## Calculated maximum gap near the Fermi level, distance to the site's neighbours and change in volume per atom of point defects in crystals that contain sulfur

For 13 point defects in crystals that contain sulfur, the table shows maximum gap near the Fermi level, distance to the site's neighbours and change in volume per atom. These are results of r2SCAN calculations run in the unnamed plane-wave code.

```
crystal    crystal structure                      defect  max. gap near the Fermi level (eV)  mean distance to neighbours (Å)  change in volume (%)
Na2PS3                  C2/m   K-doped, cell of 36 atoms                                3.19                             3.05                  2.86
In2S3                   R-3c  Ge-doped, cell of 30 atoms                                0.47                             2.74                  3.76
CdS                rock salt                    6.25% Lu                                0.80                             2.70                  0.92
MgS                rock salt                    6.25% As                                2.79                             2.66                  1.31
ZnHgS2                P6_3mc  In-doped, cell of 32 atoms                                0.64                             2.50                  1.03
CaCu2S2                P-3m1  Se-doped, cell of 45 atoms                                1.59                             2.50                  0.81
CdHgS2                Pna2_1   P-doped, cell of 32 atoms                                0.64                             2.47                 -0.16
CuBS2                  I-42d  Ag-doped, cell of 40 atoms                                1.97                             2.43                  1.53
CuSbS2                  Pnma  Pd-doped, cell of 32 atoms                                0.74                             2.39                  0.76
SnS2                   Fd-3m                    12.5% Si                                1.32                             2.36                 -3.00
ZnCu2GeS4             Pmn2_1                    12.5% Ga                                0.69                             2.31                  0.59
Cu2S                P4_32_12                     6.25% P                                0.79                             2.27                  0.06
ZnCu2SiS4             Pmn2_1  Ge-doped, cell of 32 atoms                                1.44                             2.24                  0.88
```

The distance to the site's neighbours ranges from 2.24 Å for Ge-doped ZnCu2SiS4 to 3.05 Å for K-doped Na2PS3. Crystals with a larger change in volume per atom mostly have a larger distance to the site's neighbours as well. Ge-doped ZnCu2SiS4 and P-doped CdHgS2 are an exception. The change in volume per atom of Ge-doped ZnCu2SiS4, 0.88 %, exceeds that of P-doped CdHgS2, -0.16 %, yet the distance to the site's neighbours of Ge-doped ZnCu2SiS4 is smaller: 2.24 Å against 2.47 Å. The 6 crystals that contain copper have a mean distance to the site's neighbours of 2.36 Å. The others average 2.64 Å.